The table below lists the mean nearest-neighbour distance, formation energy and density of states near the Fermi level of 15 crystals of space group Pm that contain silicon, calculated with LDA in SIESTA.

<table>
<tr><th>crystal</th><th>mean nearest-neighbour distance (Å)</th><th>formation energy (eV/atom)</th><th>DOS within 0.2 eV of the Fermi level (states/eV per atom)</th></tr>
<tr><td>Pd2Pt2SiGe3</td><td>2.4593</td><td>-0.521</td><td>0.257</td></tr>
<tr><td>Ti3NbSi4</td><td>2.4594</td><td>-0.832</td><td>0.458</td></tr>
<tr><td>Pd3PtSi3Ge</td><td>2.4277</td><td>-0.585</td><td>0.271</td></tr>
<tr><td>CoPt3Si4</td><td>2.3417</td><td>-0.725</td><td>0.264</td></tr>
<tr><td>HfV3Si4</td><td>2.4289</td><td>-0.529</td><td>0.727</td></tr>
<tr><td>NiPd2RuSi4</td><td>2.3605</td><td>-0.600</td><td>0.225</td></tr>
<tr><td>PtIr3Si3Ge</td><td>2.4000</td><td>-0.657</td><td>0.242</td></tr>
<tr><td>HfNb3Si4</td><td>2.4964</td><td>-0.690</td><td>0.500</td></tr>
<tr><td>Co2NiPtSi4</td><td>2.2645</td><td>-0.668</td><td>0.261</td></tr>
<tr><td>NiPt2IrSi4</td><td>2.3562</td><td>-0.725</td><td>0.243</td></tr>
<tr><td>CoAu2PtSi4</td><td>2.3647</td><td>-0.292</td><td>0.350</td></tr>
<tr><td>Ni3PdSi2Ge2</td><td>2.3099</td><td>-0.436</td><td>0.268</td></tr>
<tr><td>Hf3VAlSi3</td><td>2.5155</td><td>-0.659</td><td>0.323</td></tr>
<tr><td>PdPtIr2Si4</td><td>2.3950</td><td>-0.729</td><td>0.157</td></tr>
<tr><td>ZrTi3Si4</td><td>2.4828</td><td>-0.898</td><td>0.300</td></tr>
</table>

- For these crystals, knowing the mean nearest-neighbour distance tells you little about the formation energy.
- The highest formation energy belongs to CoAu2PtSi4, at -0.292 eV/atom. The lowest belongs to ZrTi3Si4, at -0.898 eV/atom.
- The mean nearest-neighbour distance barely separates NiPt2IrSi4 and CoAu2PtSi4, at 2.3562 Å and 2.3647 Å. The formation energy does: -0.725 eV/atom against -0.292 eV/atom.